Transverse speed of sound, minimum optical phonon frequency and bulk modulus of crystals with the fluorite structure

The transverse speed of sound, minimum optical phonon frequency and bulk modulus of 12 crystals with the fluorite structure are shown below. They were computed with GPAW at the PBEsol level.

| crystal | transverse speed of sound (km/s) | min. optical phonon at Γ (cm⁻¹) | bulk modulus (GPa) |
|---|---|---|---|
| BaF2 | 2.231 | 183.52 | 60.84 |
| NiGe2 | 2.186 | 185.24 | 126.03 |
| CdF2 | 2.188 | 218.04 | 110.12 |
| SrCl2 | 2.178 | 143.34 | 38.89 |
| NbH2 | 3.494 | 1127.22 | 193.56 |
| BaCl2 | 1.893 | 131.93 | 33.94 |
| PtSn2 | 1.586 | 130.61 | 107.95 |
| HfO2 | 3.301 | 258.37 | 271.28 |
| CaCl2 | 2.440 | 161.88 | 44.23 |
| LaH2 | 2.491 | 838.94 | 67.06 |
| SrI2 | 1.332 | 83.28 | 24.90 |
| NiCu2 | 1.038 | 188.40 | 137.49 |

NbH2 has the highest transverse speed of sound in the table (3.494 km/s). The lowest belongs to NiCu2 (1.038 km/s). The table shows a tendency. The higher the minimum optical phonon frequency, the higher the transverse speed of sound, in most cases. NiCu2 and SrCl2 are an exception. NiCu2 has the higher minimum optical phonon frequency (188.40 cm⁻¹ against 143.34 cm⁻¹). Yet its transverse speed of sound is lower, at 1.038 km/s against 2.178 km/s.